### Calculated density, volume per atom and formation energy of crystals of space group P4/mmm that contain carbon

The table below lists the density, volume per atom and formation energy of 10 crystals of space group P4/mmm that contain carbon, all calculated with SevenNet-0 in SevenNet 0.13.0.

```
crystal    density (g/cm³)  volume per atom (Å³)  formation energy (eV/atom)
Mn6InSnC2              8.1                 12.04                      −0.046
Mn6GaSnC2              7.8                 11.57                      −0.110
Mn6GeSnC2              7.9                 11.41                      −0.121
Mn6AlSnC2              7.3                 11.41                      −0.164
Sr6SeCN2               4.1                 26.01                      −0.351
NbVC2                  6.8                 10.29                      −0.399
TaVC2                 10.4                 10.24                      −0.495
HfNbC2                10.3                 11.93                      −0.800
ZrHfC2                 9.5                 12.87                      −0.929
ZrHfCO                10.0                 12.35                      −1.680
```

For the crystals listed, the formation energy and the volume per atom appear to vary independently of each other. The largest volume per atom in the table belongs to Sr6SeCN2 (26.01 Å³), while TaVC2 has the smallest (10.24 Å³). In the series Mn6AlSnC2 11.41 Å³, Mn6GaSnC2 11.57 Å³, Mn6InSnC2 12.04 Å³, only one element changes, moving down a group of the periodic table, and the volume per atom rises at each step.